### Change in volume per atom and distance to the site's neighbours for a set of aluminium-doped crystals that contain silver

We calculated the change in volume per atom and distance to the site's neighbours of 9 aluminium-doped crystals that contain silver with r2SCAN, using VASP. The results are given in the table.

```
crystal	crystal structure	defect	change in volume (%)	mean distance to neighbours (Å)
Ag5Pb2O6	P-31m	Al-doped, cell of 26 atoms	-6.596	1.969
AgSn2	fluorite	Al-doped, cell of 24 atoms	-1.621	2.771
In2Ag9Au	P4/mmm	Al-doped, cell of 24 atoms	-1.582	2.894
Ag3Hg	Cu3Au type	Al-doped, cell of 32 atoms	-0.940	2.886
MgZnAg6	P4/mmm	Al-doped, cell of 32 atoms	-0.658	2.872
Ag	fcc	Al-doped, cell of 27 atoms	-0.354	2.876
In3Ag3Hg2Te8	P-4	Al-doped, cell of 32 atoms	-0.165	2.661
Ga3AgAs2Se2	P-4m2	Al-doped, cell of 32 atoms	-0.024	2.434
GaAgTe2	I-42d	Al-doped, cell of 32 atoms	0.039	2.635
```

We find no clear link between the distance to the site's neighbours and the change in volume per atom here. The largest distance to the site's neighbours in the table is that of Al-doped In2Ag9Au, 2.894 Å. The smallest is that of Al-doped Ag5Pb2O6, 1.969 Å.